Computed product of resistivity and mean free path, basal-plane Drude plasma energy and mean nearest-neighbour distance of crystals of space group P-3m1

We calculate the product of resistivity and mean free path, basal-plane Drude plasma energy and mean nearest-neighbour distance of 12 crystals of space group P-3m1 with PBEsol, using the unnamed code, and collect the results in the table below. Unlike the other columns, the mean atomic mass results from the formula alone.

| crystal | resistivity × mean free path (×10⁻¹⁶ Ω m²) | mean atomic mass (u) | basal-plane Drude plasma energy (eV) | mean nearest-neighbour distance (Å) |
|---|---|---|---|---|
| CaSn2Sb2 | 22.881 | 104.20 | 3.8 | 3.0725 |
| HfTaN2 | 9.847 | 96.86 | 6.0 | 2.2348 |
| Al3Pt2 | 17.110 | 94.22 | 5.9 | 2.5122 |
| LaAl2Sb2 | 13.427 | 87.28 | 5.3 | 2.8468 |
| Hf2NbN3 | 6.984 | 81.98 | 8.6 | 2.2188 |
| ZrTa2C3 | 9.963 | 81.53 | 6.3 | 2.2385 |
| Al3Pd2 | 13.932 | 58.76 | 6.2 | 2.5321 |
| Al3NiRh2 | 9.361 | 57.58 | 5.4 | 2.5275 |
| TiAgS2 | 14.136 | 54.96 | 4.2 | 2.5119 |
| ZrNbC2 | 12.344 | 52.04 | 4.6 | 2.2987 |
| Al3Ni2 | 13.421 | 39.67 | 5.8 | 2.4196 |
| ZrTi2C3 | 25.208 | 37.17 | 3.4 | 2.1973 |

The table shows a tendency for the basal-plane Drude plasma energy to decrease as the product of resistivity and mean free path increases. A case that does not fit is the comparison of Al3Pt2 (product of resistivity and mean free path 17.110 ×10⁻¹⁶ Ω m², basal-plane Drude plasma energy 5.9 eV) with ZrNbC2 (product of resistivity and mean free path 12.344 ×10⁻¹⁶ Ω m², basal-plane Drude plasma energy 4.6 eV), where the larger product of resistivity and mean free path is accompanied by a higher basal-plane Drude plasma energy. Another exception concerns Al3Pd2 and Al3NiRh2. The product of resistivity and mean free path of Al3Pd2 reaches 13.932 ×10⁻¹⁶ Ω m², while that of Al3NiRh2 is 9.361 ×10⁻¹⁶ Ω m², but the basal-plane Drude plasma energy of Al3Pd2 is higher at 6.2 eV compared with 5.4 eV for Al3NiRh2. Going down the group in the series Al3Ni2 5.8 eV, Al3Pd2 6.2 eV, Al3Pt2 5.9 eV, we see no steady trend in the basal-plane Drude plasma energy. The basal-plane Drude plasma energy is highest for Hf2NbN3, at 8.6 eV, and lowest for ZrTi2C3, at 3.4 eV.